Log entry: maximum zone-centre phonon frequency without LO shift, mean nearest-neighbour distance and magnetocrystalline anisotropy energy of crystals of space group P4/mmm that contain cobalt

For 9 crystals of space group P4/mmm that contain cobalt we now have maximum zone-centre phonon frequency without LO shift, mean nearest-neighbour distance and magnetocrystalline anisotropy energy, calculated at the PBEsol level in VASP 6.6.1. They are all in the table.

```
crystal   max. phonon at Γ, no LO shift (cm⁻¹)  mean nearest-neighbour distance (Å)  magnetic anisotropy, positive for an easy axis (meV/atom)
Co2NiPt                                 249.33                                 2.53                                                     0.3331
Mn2Al3Co                                377.30                                 2.50                                                     0.1076
MnFe2Co                                 230.60                                 2.41                                                     0.0085
Ti2Al5Co                                394.08                                 2.67                                                     0.0056
Sc2AlCo                                 285.91                                 2.75                                                     0.0030
Sc2GaCo                                 278.50                                 2.74                                                     0.0019
Sc2CoSn                                 258.46                                 2.80                                                     0.0013
Sc2InCo                                 258.40                                 2.79                                                    -0.0019
FeCo2Pd                                 262.51                                 2.55                                                    -0.0255
```

- Mean nearest-neighbour distance and magnetocrystalline anisotropy energy tend to move in opposite directions here: where the mean nearest-neighbour distance is larger, the magnetocrystalline anisotropy energy is mostly lower.
- Sc2AlCo and FeCo2Pd don't fit this. The mean nearest-neighbour distance of Sc2AlCo is larger (2.75 Å vs. 2.55 Å), but its magnetocrystalline anisotropy energy of 0.0030 meV/atom is higher than the -0.0255 meV/atom of FeCo2Pd.
- The magnetocrystalline anisotropy energy drops steadily down the group: Sc2AlCo 0.0030 meV/atom, Sc2GaCo 0.0019 meV/atom, Sc2InCo -0.0019 meV/atom.